## Films with (100) faces that contain oxygen: band gap, ionisation energy and electron affinity

The table below lists the band gap, ionisation energy and electron affinity of 13 films with (100) faces that contain oxygen, all calculated with PBE in VASP. Before these calculations, the structures were relaxed using a different method, PBEsol.

| crystal | crystal structure | film | band gap (eV) | ionisation energy (eV) | electron affinity (eV) |
|---|---|---|---|---|---|
| HgSO4(100) | Pmn2_1 | 9.8 Å | 1.51 | 7.6 | 6.1 |
| SiGeO4(100) | Pmn2_1 | 8.3 Å | 1.17 | 6.9 | 5.7 |
| TiO2(100) | P4_2/mnm | 11.5 Å | 2.11 | 7.6 | 5.5 |
| GaInO3(100) | C2/m | 6.4 Å | 2.03 | 6.7 | 4.7 |
| InHO2(100) | Pmn2_1 | 8.2 Å | 1.61 | 6.2 | 4.6 |
| AlInO3(100) | C2/m | 12.6 Å | 2.59 | 6.7 | 4.1 |
| SiO2(100) | rutile | 6.3 Å | 4.69 | 8.7 | 4.0 |
| LaTaSi2O8(100) | I-4m2 | 6.9 Å | 3.23 | 7.2 | 4.0 |
| Li2ScInO4(100) | I-4m2 | 10.6 Å | 2.63 | 5.3 | 2.6 |
| LaGaO3(100) | Pnma | 5.5 Å | 2.81 | 5.3 | 2.5 |
| ZrO2(100) | P4_2/nmc | 9.0 Å | 3.03 | 5.1 | 2.1 |
| HfO2(100) | P4_2/nmc | 7.1 Å | 3.72 | 5.7 | 2.0 |
| SrCaO4(100) | I422 | 4.9 Å | 2.34 | 4.0 | 1.7 |

Of the crystals in the table, HgSO4(100) has the largest electron affinity (6.1 eV) and SrCaO4(100) has the smallest electron affinity (1.7 eV). In most cases a higher ionisation energy goes with a larger electron affinity. SiO2(100) and SiGeO4(100) are a case where the tendency fails, since SiO2(100) has the higher ionisation energy (8.7 eV compared with 6.9 eV) but an electron affinity that is smaller (4.0 eV compared with 5.7 eV).